Table of minimum direct gap and density for crystals that contain lead

We calculated the minimum direct gap and density of 12 crystals that contain lead. The method was PBEsol, and the program was VASP.

```
crystal,minimum direct gap (eV),density (g/cm³)
PbCl2 (rutile),3.03,4.7
RbPbI2Br (Pmmm),2.06,4.8
KTlPb2I6 (P4/mmm),1.30,4.9
PbS2O5 (P2_1/c),3.66,5.0
Cd3PbTe2Se2 (Cm),1.22,6.2
Ca2SnPbO6 (I4/m),1.25,6.3
CdPbSe2 (P6_3mc),1.17,6.7
Li2WPbO6 (P4/m),0.21,6.9
PbH2 (Pnma),0.92,7.5
SnPb2Te2Se (Cm),0.16,7.8
Pb2TeSe (R-3m),0.42,8.4
LuPb2SbO6 (P4/mmm),0.34,9.4
```

As a rule, the density is lower where the minimum direct gap is larger. The rule does not always hold. Compare PbS2O5 and RbPbI2Br: minimum direct gap 3.66 eV and 2.06 eV, density 5.0 g/cm³ and 4.8 g/cm³. Here the crystal with the larger minimum direct gap has the higher density, against the trend. Pb2TeSe and Li2WPbO6 also break the trend. The minimum direct gap of Pb2TeSe is larger, at 0.42 eV against 0.21 eV. But the density of Pb2TeSe is higher, at 8.4 g/cm³ against 6.9 g/cm³.

A calculated result does not mean the crystal can be made. Some of the crystals here are known only on paper.